A table of minimum direct gaps for crystals that contain oxygen

For 6 crystals that contain oxygen, the following table gives the minimum direct gaps as calculated with revPBE in GPAW. For the geometry, we relied on structures that had already been relaxed with rev-vdW-DF2. Unlike the other columns, the mean atomic mass needs no calculation: it comes straight from the formula.

| crystal | mean atomic mass (u) | minimum direct gap (eV) |
|---|---|---|
| WMo3O12 (Pm) | 41 | 1.994 |
| CdSn3O4 (P4mm) | 67 | 1.284 |
| ZnSn3O4 (P4mm) | 61 | 1.694 |
| ZnGeO2 (Cmc2_1) | 43 | 2.083 |
| GeSnO2 (Cmc2_1) | 56 | 2.129 |
| MgGeO2 (Cmc2_1) | 32 | 2.422 |

On the whole, crystals with a larger minimum direct gap have a lower mean atomic mass, though not every pair follows this. Not all crystals follow this pattern. The minimum direct gap is larger for GeSnO2 (2.129 eV) than for WMo3O12 (1.994 eV), whereas the mean atomic mass of GeSnO2 (56 u) is higher than that of WMo3O12 (41 u). The mean minimum direct gap is 2.211 eV among the 3 crystals that contain germanium, compared with 1.657 eV among the rest.